Results for films with (110) faces: density of states near the Fermi level and work function

The table lists the density of states near the Fermi level and work function of 9 films with (110) faces. I calculated all values with HSE06 in the unnamed plane-wave code. For the structures, I used the result of a relaxation with r2SCAN done before these runs.

| crystal | crystal structure | film | DOS within 0.2 eV of the Fermi level (states/eV per atom) | work function (eV) |
|---|---|---|---|---|
| TiAlCu2(110) | Heusler | 6.3 Å | 0.568 | 4.583 |
| Ta4WMo5(110) | P4/mmm | 4.5 Å | 0.877 | 4.571 |
| FeSi(110) | CsCl type | 9.7 Å | 0.213 | 4.867 |
| Ta5RuW4(110) | P4/mmm | 9.0 Å | 0.630 | 4.838 |
| TaMoN(110) | P4/nmm | 8.7 Å | 0.332 | 3.722 |
| Ti4CO(110) | I4_1md | 9.9 Å | 0.517 | 3.347 |
| VO2(110) | rutile | 9.6 Å | 0.064 | 6.269 |
| La2GaIn(110) | P4/mmm | 8.0 Å | 0.898 | 3.402 |
| Y4HfN5(110) | I4/m | 21.3 Å | 0.187 | 1.812 |

In this set, La2GaIn(110) has the highest density of states near the Fermi level and VO2(110) the lowest density of states near the Fermi level, with values of 0.898 states/eV per atom and 0.064 states/eV per atom. There is no clear trend linking the density of states near the Fermi level to the work function in these results.